Maximum atomic spin moments of crystals of three elements

For 10 crystals of three elements, the maximum atomic spin moments were calculated with PBEsol. The calculations were run in VASP, and the results are collected in the table below. The mean atomic mass requires no calculation of the crystal. It is fixed by the composition.

| crystal | mean atomic mass (u) | max. spin moment of an atom (μB) |
|---|---|---|
| Ba2EuSi6 (P-3m1) | 66 | 6.5 |
| EuAl3Pt (I4mm) | 86 | 6.5 |
| TiFe2O4 (spinel) | 32 | 3.5 |
| LiMnO2 (Fddd) | 23 | 3.4 |
| Fe2Co3Ag3 (P4mm) | 77 | 2.9 |
| Co2Te3O8 (C2/c) | 48 | 2.5 |
| CrCd2O4 (I4/mmm) | 49 | 1.5 |
| TiMoTe4 (P4/mmm) | 109 | 1.3 |
| Co3BN3 (P4/mmm) | 33 | 0.7 |
| MnMo3P4 (P-6m2) | 58 | 0.7 |

In this table, the maximum atomic spin moment and the mean atomic mass show no clear relation.